**Onset of strong absorption, refractive index at 589 nm and band gap of crystals of three elements**

For 6 crystals of three elements, the onset of strong absorption, refractive index at 589 nm and band gap were calculated with r2SCAN+rVV10 in VASP 6.6.1 and are given in the table. The crystal structures were relaxed with HSE06 before these calculations. The mean atomic mass column follows directly from the formula, not from the calculations.

| crystal | structure | onset of absorption above 10 per μm (eV) | mean atomic mass (u) | refractive index at 589 nm | band gap (eV) |
|---|---|---|---|---|---|
| Ca4H3F5 | P-43m | 5.7 | 21.53 | 1.6 | 5.275 |
| CaHF | half-Heusler | 5.5 | 20.03 | 1.7 | 5.075 |
| Ca4H7F | P-43m | 4.2 | 15.53 | 1.9 | 1.492 |
| Mg2AsP7 | P1 | 2.4 | 34.04 | 3.6 | 0.627 |
| MgAs2P2 | P2_1/c | 2.1 | 47.22 | 3.8 | 0.378 |
| MgAs3P | Pc | 2.0 | 56.01 | 3.9 | 0.340 |

The refractive index at 589 nm and the onset of strong absorption give opposite orders for all crystals in the table. For the 3 crystals that contain calcium, the onset of strong absorption averages 5.1 eV. The remaining crystals average 2.2 eV. The onset of strong absorption ranges from 2.0 eV for MgAs3P to 5.7 eV for Ca4H3F5.